## Ionisation energy, electron affinity and minimum direct gap of films that contain gallium

The table below lists the ionisation energy, electron affinity and minimum direct gap of 9 films that contain gallium. All values were calculated with optB88-vdW in CP2K. Before these calculations, the structures were relaxed with PBE.

```
crystal             crystal structure    film  ionisation energy (eV)  electron affinity (eV)  minimum direct gap (eV)
AlGaIn2N4(11-20)                 P3m1   8.4 Å                    5.59                     4.9                    0.732
VGaC2(10-10)                   P6_3mc   5.7 Å                    5.45                     4.9                    0.802
AlGa4As5(11-20)                   R3m   6.1 Å                    5.09                     4.7                    0.652
Ga2PN(11-20)                     P3m1   7.1 Å                    5.60                     4.6                    0.967
GaAs(110)                 zinc blende   4.1 Å                    5.34                     3.9                    1.711
Al3Ga2SbAs4(11-20)                R3m   4.1 Å                    5.52                     3.8                    1.819
Al4GaSbAs4(11-20)                 R3m   4.1 Å                    5.48                     3.7                    1.981
AlGaB2N4(11-20)                  P3m1   5.8 Å                    5.38                     3.4                    2.010
K3GaP2(110)                      C2/c  14.6 Å                    3.55                     2.6                    1.059
```

The minimum direct gap ranged from 0.652 eV for AlGa4As5(11-20) to 2.010 eV for AlGaB2N4(11-20). On the whole, the minimum direct gap decreased as the electron affinity increased, so that crystals with a larger electron affinity mostly had a smaller minimum direct gap. A comparison of Al3Ga2SbAs4(11-20) and K3GaP2(110) gave a contrary result: Al3Ga2SbAs4(11-20) had a larger electron affinity (3.8 eV, against 2.6 eV for K3GaP2(110)), but its minimum direct gap was larger (1.819 eV, against 1.059 eV).